The following table holds calculated electron affinity and band gap for 10 films that contain sulfur. We run all calculations with HSE06+D3(BJ) in VASP. The crystal structures used here are relaxed beforehand with PBEsol.

| crystal | crystal structure | film | electron affinity (eV) | band gap (eV) |
|---|---|---|---|---|
| In2S3(0001) | R-3c | 11.7 Å | 5.7 | 1.723 |
| TeS2(10-11) | – | 10 Å, S at the surface | 5.1 | 0.752 |
| GaInSeS(100) | Pmn2_1 | 5.8 Å | 4.6 | 1.274 |
| Ag8SO3(111) | – | 11 Å, S at the surface | 4.2 | 1.755 |
| ZnCd4Se2S3(100) | Imm2 | 8.2 Å | 3.8 | 2.683 |
| Zn5S3O2(110) | – | 10 Å, O at the surface | 3.7 | 2.497 |
| Cd2HgSeS2(11-20) | P3m1 | 4.2 Å | 3.6 | 2.635 |
| CdZnS2(11-20) | P3m1 | 5.9 Å | 3.3 | 3.422 |
| Bi2SO2(101) | I4/mmm | 10.9 Å | 2.8 | 2.450 |
| ZnS(110) | zinc blende | 3.8 Å | 2.8 | 3.988 |

In most cases, a larger band gap goes together with a smaller electron affinity. The tendency does not hold for ZnCd4Se2S3(100) and Bi2SO2(101). With 2.683 eV against 2.450 eV, ZnCd4Se2S3(100) has the larger band gap, yet its electron affinity (3.8 eV) is larger than that of Bi2SO2(101) (2.8 eV). Averaging the band gap gives 3.147 eV over the 4 crystals that contain zinc and 1.765 eV over the others.